For each of 16 crystals that contain oxygen, the table records the minimum direct gap and static permittivity as calculated with PBEsol in VASP.

```
crystal     structure  minimum direct gap (eV)  static relative permittivity
NaRhO2           R-3m                    1.367                            10
MgZn2O3          Imm2                    1.396                             8
CaZn3O4          R-3m                    1.637                            25
GaCuO2       P6_3/mmc                    1.649                            10
AgCNO             R3m                    1.698                             7
Mg4CdO5         I-4m2                    1.810                             7
Sr3HfTi2O9      P-3m1                    2.440                           282
K2GeSnO4           C2                    2.645                            14
Mg4TiSnO8       F-43m                    2.958                            10
ZrO2         fluorite                    3.752                            40
SiGeO4          I-4m2                    4.133                            11
ScAl3O6         P-3m1                    4.203                            14
KBrO3          P2_1/m                    4.247                             6
CaLi2GeO4       I-42m                    4.360                            10
Mg2Al3GaO8       R-3m                    4.512                             9
HfGeO4          F-43m                    4.646                             4
```

The minimum direct gap and the static permittivity show no clear relation in this table. Of the crystals listed, Sr3HfTi2O9 has the highest static permittivity, at 282, and HfGeO4 the lowest, at 4.